### Table of change in volume per atom and distance to the site's neighbours for nickel-doped crystals

The following table gives calculated values of change in volume per atom and distance to the site's neighbours for 15 nickel-doped crystals. All calculations used r2SCAN+rVV10 and were run in the unnamed plane-wave code.

```
crystal,crystal structure,defect,change in volume (%),mean distance to neighbours (Å)
SiGe,zinc blende,"Ni-doped, cell of 54 atoms",-0.5,2.2977
GaP,wurtzite,"Ni-doped, cell of 36 atoms",-1.0,2.2410
SiN2,Pa-3,"Ni-doped, cell of 48 atoms",0.3,1.9214
ZnTe,wurtzite,"Ni-doped, cell of 36 atoms",-0.8,2.5506
Sn,diamond,"Ni-doped, cell of 32 atoms",-2.6,2.4513
SiTe2,CdI2 type,"Ni-doped, cell of 27 atoms",-1.6,2.6050
AlPd,CsCl type,"Ni-doped, cell of 32 atoms",-1.0,2.5627
InSe,R3m,"Ni-doped, cell of 28 atoms",-1.9,2.3807
TiN,rock salt,"Ni-doped, cell of 32 atoms",-0.2,2.1178
GaSb,zinc blende,"Ni-doped, cell of 32 atoms",-1.3,2.4835
CrCuS2,R3m,"Ni-doped, cell of 28 atoms",-0.6,2.4618
LiNbO3,R-3,"Ni-doped, cell of 40 atoms",-0.6,2.1065
AuSn,NiAs type,"Ni-doped, cell of 32 atoms",-2.1,2.6916
RhP2,P2_1/c,"Ni-doped, cell of 36 atoms",-0.5,2.3093
MgSe,zinc blende,"Ni-doped, cell of 54 atoms",-0.8,2.4226
```

Of all entries, Ni-doped AuSn has the largest distance to the site's neighbours (2.6916 Å) and Ni-doped SiN2 the smallest (1.9214 Å). As a rule, though not without exception, a crystal with a larger change in volume per atom has a smaller distance to the site's neighbours. The trend does not hold for every pair. Ni-doped ZnTe has the larger change in volume per atom (−0.8 % against −1.9 %), yet its distance to the site's neighbours is larger than that of Ni-doped InSe (2.5506 Å against 2.3807 Å). A further exception is Ni-doped AlPd. Its change in volume per atom is larger than that of Ni-doped Sn (−1.0 % against −2.6 %), yet its distance to the site's neighbours is larger (2.5627 Å against 2.4513 Å).